Each row gives the calculated elastic constant C33, elastic constant C13, elastic constant C12 and density for one of 6 crystals of 5 elements. The calculations used r2SCAN+D3(BJ), run in the unnamed plane-wave code. Whether each of these crystals can be synthesised is not established by such calculations. Some of them exist only on paper.

\begin{tabular}{lrrrrr}
\hline
crystal & structure & C33 (GPa) & C13 (GPa) & C12 (GPa) & density (g/cm³) \\
\hline
ZnGaIn3CdO8 & R3m & 247.2 & 109.0 & 129.13 & 6.782 \\
Sc3ZnGaCdO8 & R3m & 263.0 & 108.0 & 130.09 & 5.067 \\
Zn2Hg2TeSe2S & R3m & 102.1 & 39.4 & 41.52 & 6.729 \\
CuH12C4N20F2 & P4nc & 26.7 & 16.0 & 37.92 & 2.106 \\
CuH12C4N20Cl2 & P4nc & 30.4 & 12.7 & 23.80 & 2.034 \\
CuH12C4Br2N20 & P4nc & 23.6 & 9.6 & 22.10 & 2.260 \\
\hline
\end{tabular}

The density ranges from 2.034 g/cm³ for CuH12C4N20Cl2 to 6.782 g/cm³ for ZnGaIn3CdO8. A higher density generally goes with a higher elastic constant C13.

An exception is Zn2Hg2TeSe2S. With a higher density than Sc3ZnGaCdO8 (6.729 g/cm³ and 5.067 g/cm³), it has the lower elastic constant C13 (39.4 GPa and 108.0 GPa). Averaged over the 3 crystals that contain carbon, the density is 2.133 g/cm³. The remaining crystals average 6.193 g/cm³. The density hardly separates ZnGaIn3CdO8 (6.782 g/cm³) from Zn2Hg2TeSe2S (6.729 g/cm³). Their elastic constants C13, 109.0 GPa and 39.4 GPa, differ distinctly.